## Survey of band gaps in crystals of space group Imma

For this screening we calculated the band gaps of 6 crystals of space group Imma using r2SCAN as implemented in the unnamed plane-wave code, and the results are collected in the table. The column with the mean atomic mass needs no calculation, since it follows from the chemical formula.

| crystal | mean atomic mass (u) | band gap (eV) |
|---|---|---|
| SiO2 | 20 | 6.2 |
| CO2 | 15 | 5.0 |
| Al2NiO4 | 25 | 2.6 |
| GdCu2 | 95 | 0.0 |
| LaTiO2N | 47 | 1.3 |
| LaGaO3 | 51 | 4.2 |

Crystals with a higher mean atomic mass mostly have a smaller band gap, though the trend is not strict. Not every crystal fits, though. SiO2 has a mean atomic mass of 20 u against 15 u for CO2, but its band gap, at 6.2 eV, is larger than the 5.0 eV of CO2.